Antimony-doped crystals: calculated change in volume per atom and distance to the site's neighbours

The table lists the change in volume per atom and distance to the site's neighbours of 11 antimony-doped crystals, as calculated with PET-OMat-S in UPET 0.3.1.

```
crystal,crystal structure,defect,change in volume (%),mean distance to neighbours (Å)
Ge7Sn,Pmm2,"Sb-doped, cell of 32 atoms",0.5,2.6938
CrAgSeS,R3m,"Sb-doped, cell of 28 atoms",2.6,2.7734
GaInSe2,P4/mmm,"Sb-doped, cell of 32 atoms",0.6,2.9144
Ag2Te,P2_1/c,"Sb-doped, cell of 24 atoms",-0.7,2.9135
RbLiS,P4/nmm,"Sb-doped, cell of 24 atoms",5.8,2.8683
Nb3Sn,Pm-3n,"Sb-doped, cell of 32 atoms",-0.2,2.9689
FeCo2Ge,Heusler,"Sb-doped, cell of 32 atoms",1.7,2.5678
Si3Ge5Sn2,Cm,"Sb-doped, cell of 30 atoms",0.4,2.6884
ZnCuS2,P3m1,"Sb-doped, +2% biaxial strain in the (0001) plane, cell of 36 atoms",0.9,2.4758
ZnCr2S4,spinel,"Sb-doped, cell of 28 atoms",2.1,2.6036
Se,P3_121,"Sb-doped, cell of 27 atoms",-3.6,2.6872
```

The largest change in volume per atom in the table belongs to Sb-doped RbLiS, at 5.8 %, and the smallest to Sb-doped Se, at -3.6 %. No clear connection between the change in volume per atom and the distance to the site's neighbours can be seen among these crystals. The 4 crystals that contain sulfur have a mean change in volume per atom of 2.9 %, while the others have a mean of -0.2 %.